The table lists the calculated formation energy, volume per atom and density of 18 crystals that contain silver. All values were obtained with r2SCAN in the unnamed code.

```
crystal,structure,formation energy (eV/atom),volume per atom (Å³),density (g/cm³)
Zn3Ga2Ag3,Pmm2,0.02,16.0,8.6
CuAgSi4P6,Cm,-0.20,18.6,3.5
Zr4Ti4Cu3Ag,I4mm,-0.04,17.8,6.6
Li2AgSb,F-43m,-0.51,18.1,5.6
LiNb2AgN3F3,C2,-1.73,12.8,5.2
La4MgIn3Ag8,Pm-3m,-0.36,23.4,7.9
CuAgAu4Sn6,R3,-0.07,22.3,10.4
InAg,P3m1,0.05,21.1,8.8
CuAg4AuSn6,R-3,0.06,22.3,8.7
CdCuAgSiTe4,I-4,-0.23,29.7,5.7
Cu2AgPt,I-4m2,-0.01,14.0,12.8
AgRhIr2,P3m1,0.15,14.8,16.7
Cs2InAgBr3Cl3,Cmmm,-1.53,32.2,4.3
MgAg2,cubic Laves,-0.05,19.3,6.9
CdAg2GeSe2S2,Fmm2,-0.41,24.7,5.2
Al6Ni3Ag,P-3m1,-0.45,14.5,5.1
GaInAg2Se4,P222_1,-0.54,26.5,5.6
Al2AgAuS4,I-4,-0.83,21.0,4.8
```

In the table, the volume per atom of Cs2InAgBr3Cl3 (32.2 Å³) is the largest, and that of LiNb2AgN3F3 (12.8 Å³) the smallest. The formation energy and the volume per atom appear unrelated in these data.